### The birefringence, longitudinal speed of sound and transverse speed of sound of crystals that contain tellurium

For 8 crystals that contain tellurium, we calculated the birefringence, longitudinal speed of sound and transverse speed of sound with PBEsol, using VASP, and gathered the results in the table.

```
crystal     structure  birefringence, extraordinary less ordinary index  longitudinal speed of sound (km/s)  transverse speed of sound (km/s)
Ba2WTeO8          I-4                                              0.01                               3.989                             2.024
NaLiGeTeO6         R3                                             −0.24                               4.608                             2.738
BeTe         wurtzite                                              0.04                               4.712                             2.807
Li8TeS3         Pm-3m                                              0.00                               5.688                             3.495
Cs2TeICl5        I4mm                                              0.11                               2.210                             1.252
ZnBe3Te4        P-43m                                              0.00                               4.432                             2.565
SrPb3Te4        Pm-3m                                              0.00                               3.140                             1.759
Cs2TeI6         Fm-3m                                              0.00                               2.003                             1.107
```

Every crystal holds the same place whether the table is sorted by transverse speed of sound or by longitudinal speed of sound. Li8TeS3 has the highest transverse speed of sound in the table, at 3.495 km/s, and Cs2TeI6 the lowest, at 1.107 km/s.